The table reports elastic constant C11 and bulk modulus for 9 crystals of space group P3m1. These values were not measured but calculated, with PBE+D3(BJ) in VASP 6.6.1.

```
crystal    C11 (GPa)  bulk modulus (GPa)
Pt2TeSe2S        187                72.0
Zn2BrN           133                48.4
TiSnSeS3         130                39.1
NbWTeSe3         120                49.3
Ga2SeS           102                33.3
HfPI             101                33.4
Zn2PCl            91                39.4
GaIn3Se3S         71                28.4
Ag4I3Cl           32                20.3
```

The highest bulk modulus in the table is found for Pt2TeSe2S (72.0 GPa), and the lowest bulk modulus for Ag4I3Cl (20.3 GPa). A broad positive relation between bulk modulus and elastic constant C11 is seen: the crystals with a higher bulk modulus mostly show a higher elastic constant C11. One deviation is seen for Zn2PCl compared with Ga2SeS: the bulk modulus is higher for Zn2PCl (39.4 GPa) than for Ga2SeS (33.3 GPa), whereas the elastic constant C11 of Zn2PCl (91 GPa) is lower than that of Ga2SeS (102 GPa).